Calculated values of electron affinity and surface energy for 14 films that contain titanium are given below. All runs used r2SCAN in VASP.

| crystal | crystal structure | film | electron affinity (eV) | surface energy (J/m²) |
|---|---|---|---|---|
| HfTiS4(010) | Pc | 6.2 Å | 5.4 | 0.2 |
| BaTiAg2S4(010) | I222 | 10.5 Å | 4.6 | 0.3 |
| Li2TiF6(001) | P4_2/mnm | 4.5 Å | 3.6 | 0.4 |
| MgTiO3(001) | C2/m | 12.7 Å | 3.5 | 0.7 |
| Zr2HfTiO8(010) | Cmmm | 6.8 Å | 3.8 | 0.8 |
| KLaTiO4(100) | P4/nmm | 7.6 Å | 1.4 | 0.9 |
| TiO2(001) | P2_1/c | 10.0 Å | 4.8 | 1.0 |
| Sr2TiSnO6(100) | P4/mbm | 5.7 Å | 2.6 | 1.1 |
| CdTiO3(10-11) | R-3 | 4.3 Å | 3.3 | 1.1 |
| ThTi2O6(010) | C2/m | 5.7 Å | 2.9 | 1.1 |
| Ti2N2O(010) | Cc | 7.7 Å | 4.5 | 1.4 |
| TiRuTe(110) | half-Heusler | 6.4 Å | 3.8 | 1.4 |
| MgTi2O5(001) | Cmcm | 15.0 Å | 3.7 | 1.4 |
| TiCoSb(110) | half-Heusler | 8.3 Å | 4.1 | 1.9 |

Comparing the electron affinity with the surface energy gave no clear pattern for this set.